Using r2SCAN as implemented in VASP 6.6.1, we computed the mean nearest-neighbour distance, effective electron mass and density of 12 crystals of space group P-1, and the table shows them side by side. No calculation is behind the mean atomic mass. The formula of each crystal determines it.

| crystal | mean atomic mass (u) | mean nearest-neighbour distance (Å) | electron mass (mₑ) | density (g/cm³) |
|---|---|---|---|---|
| CsP2H5O8 | 20.49 | 1.3232 | 0.500 | 2.814 |
| ZnH2SO5 | 19.94 | 1.3753 | 0.489 | 3.407 |
| Zn2PHO5 | 26.97 | 1.5099 | 0.424 | 4.154 |
| NaSb3H2O9 | 35.62 | 1.6510 | 0.426 | 4.544 |
| HfSi2GeO8 | 36.27 | 1.8098 | 0.510 | 6.521 |
| Li2W2O7 | 44.87 | 1.8325 | 3.561 | 6.010 |
| ZrHfGe2O8 | 45.25 | 1.9194 | 0.511 | 6.883 |
| Sr2CrN3 | 44.88 | 2.0492 | 1.424 | 4.758 |
| Rb4GeO4 | 53.17 | 2.2121 | 0.405 | 4.169 |
| Ca4HfN4 | 43.87 | 2.2254 | 0.419 | 4.323 |
| NaLiY2S4 | 42.00 | 2.6611 | 0.527 | 3.257 |
| Ba4Zr3HfS12 | 69.31 | 2.6617 | 0.325 | 4.606 |

As a rule, though not without exceptions, the mean atomic mass is higher where the mean nearest-neighbour distance is larger. The rule does not hold for every pair. NaLiY2S4 has a larger mean nearest-neighbour distance than ZrHfGe2O8 (2.6611 Å against 1.9194 Å), yet a lower mean atomic mass (42.00 u against 45.25 u). The largest mean nearest-neighbour distance in the table belongs to Ba4Zr3HfS12, at 2.6617 Å, and the smallest mean nearest-neighbour distance to CsP2H5O8, at 1.3232 Å.